### Point defects in crystals that contain arsenic: change in volume per atom and distance to the site's neighbours

For 14 point defects in crystals that contain arsenic, the change in volume per atom and distance to the site's neighbours were calculated with GFN1-xTB in tblite 0.8.0 and are given in the table.

```
crystal,crystal structure,defect,change in volume (%),mean distance to neighbours (Å)
GaAl3As4,R3m,"Pb-doped, cell of 32 atoms",2.93,2.77
AlGa3As3P,Amm2,16.7% Cd,2.56,2.62
In5AsP4,R3m,8.33% Sn,2.41,2.77
Al2Ga2As3P,P-4m2,"Pb-doped, +0.5% biaxial strain in the (001) plane, cell of 32 atoms",1.78,2.79
Al2GaAs3,I-4m2,6.67% S,1.43,2.46
AlGaIn4As2P4,C222,"S-doped, cell of 24 atoms",0.78,2.60
AlGa2InAs4,R3m,"Hg-doped, cell of 48 atoms",0.65,2.69
Al2Ga3As2P3,Cm,16.7% Mg,0.33,2.50
Al3AsP2,Imm2,"Ga-doped, cell of 30 atoms",0.32,2.47
Ga3InAs4,Amm2,"Zn-doped, cell of 32 atoms",-0.20,2.51
Al3Ga3SbAs5,P3m1,"P-doped, cell of 36 atoms",-0.39,2.42
AlInAsP,P3m1,"Ge-doped, cell of 36 atoms",-0.42,2.52
InAs,Imm2,"Zn-doped, +2.25% biaxial strain in the (110) plane, cell of 32 atoms",-0.91,2.60
GaAs,wurtzite,25% C,-11.98,2.22
```

The change in volume per atom ranges from −11.98 % for GaAs with 25% C to 2.93 % for Pb-doped GaAl3As4. A tendency is seen for the change in volume per atom to be larger in crystals whose distance to the site's neighbours is larger. This does not hold for Zn-doped InAs and Al2GaAs3 with 6.67% S. The distance to the site's neighbours of Zn-doped InAs is larger, 2.60 Å against 2.46 Å, while its change in volume per atom is smaller, −0.91 % against 1.43 %.